### Table of maximum atomic spin moment and gap between filled and empty levels for point defects in crystals that contain silicon

The following values of maximum atomic spin moment and gap between filled and empty levels for 9 point defects in crystals that contain silicon are calculated, not measured. The calculations used PBE as implemented in VASP 6.6.1. The geometries come from an earlier relaxation with PBEsol.

```json
[
  {"crystal": "ZrHfSi2O8", "crystal structure": "I-4m2", "defect": "B-doped, cell of 48 atoms", "max. spin moment of an atom (μB)": 0.2, "gap between filled and empty levels (eV)": 0.161},
  {"crystal": "Li4Cd2SiGeO8", "crystal structure": "Pm", "defect": "Cd vacancy (site 1 of 2), cell of 31 atoms", "max. spin moment of an atom (μB)": 0.3, "gap between filled and empty levels (eV)": 0.000},
  {"crystal": "Si3N4", "crystal structure": "P6_3/m", "defect": "S-doped, cell of 42 atoms", "max. spin moment of an atom (μB)": 0.0, "gap between filled and empty levels (eV)": 0.198},
  {"crystal": "Zn4SiSnO8", "crystal structure": "I-4", "defect": "Zn vacancy, cell of 27 atoms", "max. spin moment of an atom (μB)": 0.3, "gap between filled and empty levels (eV)": 0.000},
  {"crystal": "LuScSi2O7", "crystal structure": "C2", "defect": "Cl-doped, cell of 33 atoms", "max. spin moment of an atom (μB)": 0.3, "gap between filled and empty levels (eV)": 0.460},
  {"crystal": "CaTiSiO5", "crystal structure": "C2/c", "defect": "Ca vacancy, cell of 31 atoms", "max. spin moment of an atom (μB)": 0.4, "gap between filled and empty levels (eV)": 0.239},
  {"crystal": "Si3Ge3N8", "crystal structure": "R3", "defect": "Ge vacancy, cell of 27 atoms", "max. spin moment of an atom (μB)": 0.5, "gap between filled and empty levels (eV)": 0.000},
  {"crystal": "Mg2SiGeN4", "crystal structure": "P2_1", "defect": "Mg vacancy (site 2 of 2), cell of 31 atoms", "max. spin moment of an atom (μB)": 0.3, "gap between filled and empty levels (eV)": 0.000},
  {"crystal": "SnSiO4", "crystal structure": "Cmmm", "defect": "N-doped, cell of 24 atoms", "max. spin moment of an atom (μB)": 0.5, "gap between filled and empty levels (eV)": 0.552}
]
```

Averaged over the 3 crystals that contain germanium, the gap between filled and empty levels is 0.000 eV, compared with 0.268 eV for the others. The maximum atomic spin moment shows no obvious dependence on the gap between filled and empty levels across the table.